### Calculation of estimated Vickers hardness and bulk modulus for crystals that contain tin

Below, 8 crystals that contain tin are listed together with their estimated Vickers hardness and bulk modulus, which were obtained from SevenNet-l3i5 calculations in SevenNet 0.13.0.

```
crystal          estimated Vickers hardness (GPa)  bulk modulus (GPa)
Si6SnC (P-42m)                                5.5                91.9
SiSn (P3m1)                                   3.3                56.6
Ge3Sn3N8 (R-3m)                              15.5               180.5
Si4SnC5 (I-4)                                18.6               190.2
SiGe2Sn3N8 (C2)                               8.9               146.8
Si5Ge2SnC4 (Cm)                               8.2               106.4
Si2GeSn3 (P3m1)                               3.3                48.2
Si2Ge3SnN8 (Pm)                              10.4               140.2
```

Of all entries, Si4SnC5 has the highest bulk modulus, at 190.2 GPa, while Si2GeSn3 has the lowest, at 48.2 GPa. Crystals with a higher bulk modulus tend to have a higher estimated Vickers hardness as well. An exception is found in SiGe2Sn3N8 and Si2Ge3SnN8: the bulk modulus of SiGe2Sn3N8 is higher (146.8 GPa against 140.2 GPa), yet its estimated Vickers hardness is lower (8.9 GPa against 10.4 GPa). Among the crystals, 3 contain nitrogen. Their mean bulk modulus is 155.8 GPa, against 98.7 GPa for the remainder.